# Calculated Fermi velocity and basal-plane Drude plasma energy of crystals that contain molybdenum

Using VASP 6.6.1 at the PBEsol level, I obtained the Fermi velocity and basal-plane Drude plasma energy for 10 crystals that contain molybdenum, as tabulated below.

| crystal | mean Fermi velocity (×10⁵ m/s) | basal-plane Drude plasma energy (eV) |
|---|---|---|
| Ni2RhMo (P3m1) | 2.587 | 5.478 |
| AlIrMo2 (P4/mmm) | 2.766 | 4.335 |
| CoCu2Mo (P4mm) | 3.151 | 5.513 |
| InMo3 (P4/mmm) | 3.313 | 3.962 |
| TaMoC2 (P-3m1) | 3.942 | 5.079 |
| IrMo3 (P-6m2) | 4.158 | 6.720 |
| RuMo (P-3m1) | 4.413 | 7.270 |
| RhIr2Mo (P3m1) | 4.454 | 7.150 |
| IrMo (P-3m1) | 4.826 | 7.123 |
| WMo3 (R-3m) | 7.631 | 8.283 |

The basal-plane Drude plasma energy ranges from 3.962 eV for InMo3 to 8.283 eV for WMo3. As a rule, though not without exceptions, the crystals with a higher Fermi velocity are also those whose basal-plane Drude plasma energy is higher. An exception is found for InMo3 and Ni2RhMo: the Fermi velocity of InMo3 is higher (3.313 ×10⁵ m/s against 2.587 ×10⁵ m/s), yet its basal-plane Drude plasma energy is lower (3.962 eV against 5.478 eV).